Calculated transverse speed of sound, minimum optical phonon frequency and elastic constant C12 of crystals of space group P3m1

The table below lists the transverse speed of sound, minimum optical phonon frequency and elastic constant C12 of 11 crystals of space group P3m1, all calculated with PBE in VASP 6.6.1.

```
crystal     transverse speed of sound (km/s)  min. optical phonon at Γ (cm⁻¹)  C12 (GPa)
TaVC                                    3.37                            175.5        141
YScAlN3                                 4.75                            139.6        128
In3NiAg                                 1.81                             67.0         56
Al2GaAs2N                               2.75                             59.5         72
Al3SbPN                                 2.59                             56.5         46
Zn2CdS3                                 2.46                             47.6         42
AlIn2As2P                               2.63                             47.2         38
Mg4TeSeS2                               2.35                             37.7         36
MgHgSe2                                 1.61                             34.3         37
ZnCd2HgSe4                              1.63                             22.2         37
Hg4Te2SeS                               1.29                             14.9         33
```

On the whole, the elastic constant C12 is higher where the minimum optical phonon frequency is higher. The trend does not hold for Mg4TeSeS2 and ZnCd2HgSe4. With 37.7 cm⁻¹, Mg4TeSeS2 has the higher minimum optical phonon frequency (against 22.2 cm⁻¹ for ZnCd2HgSe4), but its elastic constant C12 is lower: 36 GPa against 37 GPa. Averaged over the 4 crystals that contain selenium, the minimum optical phonon frequency is 27.3 cm⁻¹. For the remaining crystals the mean is 84.7 cm⁻¹. The minimum optical phonon frequency ranges from 14.9 cm⁻¹ for Hg4Te2SeS to 175.5 cm⁻¹ for TaVC.